# Effective hole mass, effective electron mass and c-axis thermal expansion coefficient at 300 K of crystals of four elements

This table collects effective hole mass, effective electron mass and c-axis thermal expansion coefficient at 300 K for 9 crystals of four elements, each calculated with PBEsol in VASP 6.6.1.

| crystal | structure | hole mass (mₑ) | electron mass (mₑ) | c-axis thermal expansion coefficient at 300 K (×10⁻⁶/K) |
|---|---|---|---|---|
| YScP2O8 | I-4m2 | 2.651 | 3.03 | 6 |
| AlBPN | P3m1 | 0.392 | 0.42 | 2 |
| YScGaN3 | P3m1 | 0.610 | 0.35 | 11 |
| BaAlSiH | P3m1 | 2.814 | 0.27 | 21 |
| AlBSbP | P3m1 | 0.275 | 0.26 | 3 |
| K4CdAsP | R3m | 2.003 | 0.24 | 10 |
| ZnBeCdTe3 | P3m1 | 0.251 | 0.11 | 5 |
| ZnCdTeSe | P3m1 | 0.181 | 0.07 | 2 |
| Zn2CdTeSe2 | P3m1 | 0.172 | 0.07 | 5 |

As a rule, the entries with a larger effective hole mass are also those with a larger c-axis thermal expansion coefficient at 300 K. Compare AlBPN with Zn2CdTeSe2. AlBPN has the larger effective hole mass, 0.392 mₑ against 0.172 mₑ, and still its c-axis thermal expansion coefficient at 300 K of 2 ×10⁻⁶/K is smaller than the 5 ×10⁻⁶/K of Zn2CdTeSe2.